### Defect formation energy, outward shift of the neighbours, maximum gap near the Fermi level and maximum shift of a host atom across point defects in crystals that contain germanium

The table below lists 14 point defects in crystals that contain germanium with their defect formation energy, outward shift of the neighbours, maximum gap near the Fermi level and maximum shift of a host atom, all calculated with r2SCAN in VASP 6.6.1.

```
crystal	crystal structure	defect	defect formation energy (eV)	mean outward shift of neighbours (Å)	max. gap near the Fermi level (eV)	max. shift of a host atom (Å)
Si5GeN8	Pm	Si vacancy (site 3 of 5), cell of 27 atoms	11.93	0.137	2.9	0.205
SiGe2SnO8	Cmmm	Ge vacancy, cell of 23 atoms	11.57	0.112	2.2	0.165
Ge5SnN8	Pm	Ge vacancy (site 4 of 5), cell of 27 atoms	8.89	0.084	0.5	0.391
HfGeO4	Cmmm	O vacancy (next to 1 Ge and 2 Hf), cell of 23 atoms	5.65	-0.124	2.3	0.534
SiGe3O8	Immm	O vacancy (site 3 of 3), cell of 35 atoms	5.07	-0.081	2.2	0.103
Si6GeC5	P31m	C vacancy (site 1 of 2), cell of 35 atoms	4.51	-0.060	0.5	0.423
Si2GeSnO8	Immm	O vacancy (next to 2 Si), cell of 35 atoms	4.27	0.158	2.9	0.816
Ge2SiN4	I-42d	N vacancy, cell of 27 atoms	3.75	-0.066	1.0	0.198
SiGe4	C2/m	Ge vacancy (site 4 of 4), cell of 29 atoms	3.07	-0.260	0.2	0.321
Zn4GeSnO8	F-43m	Sn-on-Zn antisite, cell of 28 atoms	2.78	-0.005	0.9	0.085
TiHg4GeSe8	C2	Se vacancy (site 3 of 4), cell of 27 atoms	1.86	-0.672	1.2	1.200
GeSb2Te4	–	Ge-on-Te antisite (next to 3 Sb), sheet, cell of 28 atoms	1.45	-0.230	0.6	0.250
Ge2PbTe2Se	P3m1	Se-on-Te antisite (6-fold site), cell of 24 atoms	-0.17	-0.069	0.8	0.133
Si3Ge3N8	R3	Si-on-Ge antisite, cell of 28 atoms	-2.62	-0.090	3.6	0.096
```

In this table, the defect formation energy and the maximum shift of a host atom show no clear relation to each other. All defects considered here are neutral. Their energies are given for atoms exchanged with the pure elements.